## Films with (001) faces: surface energy and density of states near the Fermi level

Below are the surface energy and density of states near the Fermi level of 9 films with (001) faces. Each value comes from an LDA calculation carried out in CP2K.

<table>
<tr><th>crystal</th><th>crystal structure</th><th>film</th><th>surface energy (J/m²)</th><th>DOS within 0.2 eV of the Fermi level (states/eV per atom)</th></tr>
<tr><td>ZnBi(001)</td><td>Pbca</td><td>12.3 Å</td><td>0.297</td><td>0.190</td></tr>
<tr><td>CuS2(001)</td><td>Pa-3</td><td>11.4 Å</td><td>0.440</td><td>0.468</td></tr>
<tr><td>Ni3Sn2Sb2(001)</td><td>C2/m</td><td>10.2 Å</td><td>0.944</td><td>0.469</td></tr>
<tr><td>ZrGe(001)</td><td>Pnma</td><td>10.8 Å</td><td>1.666</td><td>0.508</td></tr>
<tr><td>TiAl2(001)</td><td>I4_1/amd</td><td>12.0 Å</td><td>1.866</td><td>0.446</td></tr>
<tr><td>TiCu2(001)</td><td>Cmcm</td><td>10.9 Å</td><td>1.995</td><td>0.684</td></tr>
<tr><td>TiSi2(001)</td><td>Fddd</td><td>10.7 Å</td><td>2.257</td><td>0.538</td></tr>
<tr><td>CoB(001)</td><td>Pnma</td><td>3.9 Å</td><td>3.717</td><td>1.094</td></tr>
<tr><td>Mo2C(001)</td><td>Pbcn</td><td>7.8 Å</td><td>3.827</td><td>0.731</td></tr>
</table>

At 3.827 J/m², the surface energy of Mo2C(001) is the highest in the table. At the other end stands ZnBi(001), whose surface energy of 0.297 J/m² is the lowest. The density of states near the Fermi level and the surface energy largely go together: a higher density of states near the Fermi level usually comes with a higher surface energy. Not every pair fits, however. Compared with TiAl2(001), Ni3Sn2Sb2(001) has the higher density of states near the Fermi level, 0.469 states/eV per atom against 0.446 states/eV per atom, and still its surface energy of 0.944 J/m² is lower than the 1.866 J/m² of TiAl2(001).